The table lists the band gap, volume per atom and density of 15 crystals that contain oxygen. All values were calculated with r2SCAN in VASP 6.6.1.

```
crystal,structure,band gap (eV),volume per atom (Å³),density (g/cm³)
ScTaO4,I-4m2,3.2,13.2,6.1
Sc2FeRuO6,R3,0.0,11.0,5.2
SnBiO4,I-4m2,0.0,15.5,7.0
Ca2ZrHfO6,P4/mmm,4.0,13.7,5.4
MgCd2O3,Cm,0.9,14.8,5.6
HfTiGe2O6,Fm-3m,2.0,12.4,6.3
VO2,P4_2/mnm,0.0,9.6,4.8
CdCu7O8,P3m1,0.0,11.7,6.1
Sr4Bi2O,I4/mmm,1.3,31.7,5.9
Zr3TiO8,P-43m,3.9,10.9,5.7
Ti2TaVO8,Cm,0.6,12.4,5.1
AlAuO2,R-3m,0.9,11.1,9.6
HfSi2SnO8,Imm2,3.7,10.1,6.6
MgCdO2,Cm,1.4,13.9,5.0
Hf2TiSnO8,I-42m,2.7,10.8,8.3
```

Sort the crystals by band gap. The density then follows no clear trend.